For 9 crystals that contain indium we calculated the densities of states near the Fermi level with PBE+D3(BJ) in GPAW 26.7.0, and the table collects the results. These calculations use structures that were relaxed with a different method, PBE. The mean atomic mass is not a calculated result. It follows directly from the formula.

```
crystal	structure	mean atomic mass (u)	DOS within 0.2 eV of the Fermi level (states/eV per atom)
GaInSbP	P3m1	84.3	0.16
InCu2	Amm2	80.6	0.30
InBSbAs	P3m1	80.6	0.05
KInCuS3	Imm2	52.3	0.37
GaIn2As2N	Imm2	77.2	0.10
NaInCuS3	Imm2	49.6	0.42
LiInCuS3	Imm2	46.9	0.41
GaInAsN	R3m	68.4	0.10
Ga2InSb2P	P3m1	88.1	0.10
```

The density of states near the Fermi level spans from 0.05 states/eV per atom for InBSbAs up to 0.42 states/eV per atom for NaInCuS3. If you sort by mean atomic mass, the density of states near the Fermi level tends to drop as you go along. It is a tendency, not a strict rule. InCu2 and GaInAsN go against the trend. InCu2 has the higher mean atomic mass of the two (80.6 u versus 68.4 u), but its density of states near the Fermi level of 0.30 states/eV per atom is higher than the 0.10 states/eV per atom we get for GaInAsN. Averaged over the 4 crystals that contain copper, the density of states near the Fermi level is 0.38 states/eV per atom. Over the remaining crystals it is 0.10 states/eV per atom.